This table collects calculated mean nearest-neighbour distance and density for 14 crystals with the cubic perovskite structure, obtained with MACE-MPA-0 as implemented in MACE. Mean atomic masses were obtained from the formulas, not from the calculations.

| crystal | mean nearest-neighbour distance (Å) | mean atomic mass (u) | density (g/cm³) |
|---|---|---|---|
| LuAlO3 | 1.9797 | 50.0 | 8.5 |
| GdGaO3 | 2.0878 | 55.0 | 8.0 |
| NdNiO3 | 2.0790 | 50.2 | 7.4 |
| EuTiO3 | 2.1340 | 49.6 | 6.7 |
| LaCrO3 | 2.1273 | 47.8 | 6.5 |
| LaAlO3 | 2.0653 | 42.8 | 6.4 |
| GeSnO3 | 2.1907 | 47.9 | 6.0 |
| RbHgBr3 | 3.0689 | 105.2 | 4.8 |
| YScO3 | 2.1754 | 36.4 | 4.7 |
| CaVO3 | 2.0890 | 27.8 | 4.0 |
| CsCdCl3 | 2.8935 | 70.3 | 3.8 |
| KZnF3 | 2.2416 | 32.3 | 3.8 |
| RbCdCl3 | 2.8663 | 60.8 | 3.4 |
| KCdCl3 | 2.8520 | 51.6 | 2.9 |

On the whole, the density runs against the mean nearest-neighbour distance, with a larger mean nearest-neighbour distance usually accompanied by a lower density. For RbHgBr3 and KZnF3, the tendency is reversed. Although RbHgBr3 has the larger mean nearest-neighbour distance (3.0689 Å against 2.2416 Å), its density of 4.8 g/cm³ is higher than that of KZnF3, 3.8 g/cm³. LaCrO3 and CaVO3 have nearly the same mean nearest-neighbour distance (2.1273 Å and 2.0890 Å) but clearly different values of density (6.5 g/cm³ and 4.0 g/cm³). Taking only the 9 crystals that contain oxygen, the mean density comes to 6.5 g/cm³. The remaining crystals give 3.7 g/cm³.